This brief covers 11 point defects in crystals that contain oxygen. For each, it gives substitution energy and maximum gap near the Fermi level. The values come from PBE calculations run in CP2K 2026.2.

\begin{tabular}{lrrrr}
\hline
crystal & crystal structure & defect & substitution energy (eV) & max. gap near the Fermi level (eV) \\
\hline
MgZn3CdO5 & R3m & Ga-doped, cell of 40 atoms & -1.72 & 0.40 \\
Ba2SrTi3O9 & Cm & Zr-doped, cell of 30 atoms & -0.75 & 2.29 \\
Zr2SiGeO8 & I-4 & Hf-doped, cell of 24 atoms & -0.46 & 3.99 \\
TaSbO5 & Pm & Sn-doped, cell of 28 atoms & -0.24 & 1.17 \\
MgZn3O4 & R-3m & F-doped, cell of 32 atoms & 0.30 & 1.02 \\
AlFeBi2O6 & R3 & Pb-doped, cell of 30 atoms & 0.67 & 0.31 \\
Li2HfWO6 & R3 & Na-doped, cell of 40 atoms & 0.77 & 2.94 \\
SnO2 & Pbcn & Sb-doped, cell of 24 atoms & 1.35 & 0.38 \\
Al3GaO6 & R3 & Si-doped, cell of 40 atoms & 1.52 & 4.30 \\
NbVO5 & Pnma & Mo-doped, cell of 28 atoms & 1.68 & 1.87 \\
AlGa3O6 & Cm & Pb-doped, cell of 30 atoms & 4.14 & 0.90 \\
\hline
\end{tabular}

Knowing the substitution energy of a crystal here says little about its maximum gap near the Fermi level. No crystal here exceeds Si-doped Al3GaO6 in maximum gap near the Fermi level, at 4.30 eV. None falls below Pb-doped AlFeBi2O6, at 0.31 eV. Each defect is neutral. Its energy counts atoms as exchanged with the pure elements.